Mean nearest-neighbour distance and maximum atomic spin moment for a set of crystals of space group P-6m2

This table lists the mean nearest-neighbour distance and maximum atomic spin moment of 12 crystals of space group P-6m2, which I calculated with PBE in Quantum ESPRESSO.

```
crystal,mean nearest-neighbour distance (Å),max. spin moment of an atom (μB)
BaV2PbSe6,2.6988,0.996
Co3Ru,2.5046,1.802
Co2PdRuGe2,2.4896,1.260
TiCo2Ag,2.5478,0.807
Co6WMo,2.4956,0.408
Mn3Cu3Sn2,2.6380,2.657
Mn3Al3Ir2,2.5109,3.298
ZrTiN2,2.1978,0.303
MnMoN2,2.1242,2.624
BaSrMn2O6,2.0984,2.446
Ti2TaN3,2.1756,0.321
TaMnN2,2.1549,2.311
```

The maximum atomic spin moment and the mean nearest-neighbour distance appear unrelated in this set of crystals.

I should point out that these calculations say nothing about whether every crystal listed can actually be made. Some are known only on paper.